Density and lattice parameter a of crystals with the antifluorite structure

I calculated the density and lattice parameter a of 10 crystals with the antifluorite structure with PET-OMat-S. The program used was UPET. The results are collected in the table. Unlike the other values, the mean atomic mass is not a result of the calculations. It is taken from the formula.

\begin{tabular}{lrrr}
\hline
crystal & density (g/cm³) & mean atomic mass (u) & a (Å) \\
\hline
Co2P & 7.2 & 49.61 & 5.155 \\
Li2Se & 2.9 & 30.95 & 5.999 \\
K2Te & 2.4 & 68.60 & 8.235 \\
Cu2Ru & 8.1 & 76.05 & 5.725 \\
Ga2Cu & 6.8 & 67.66 & 5.830 \\
Li2Te & 3.4 & 47.16 & 6.511 \\
Ga2Pt & 10.2 & 111.51 & 6.020 \\
Co2Ru & 8.5 & 72.98 & 5.556 \\
In2Si & 5.5 & 85.91 & 6.784 \\
Na2Se & 2.6 & 41.65 & 6.855 \\
\hline
\end{tabular}

Among these crystals, the lattice parameter a is largest for K2Te, with 8.235 Å. It is smallest for Co2P, with 5.155 Å. Most crystals with a higher density show a smaller lattice parameter a. This does not have to hold for every pair. One exception can be seen when Ga2Pt is compared with Co2P. Ga2Pt has the higher density, 10.2 g/cm³ against 7.2 g/cm³. But its lattice parameter a is larger, 6.020 Å against 5.155 Å.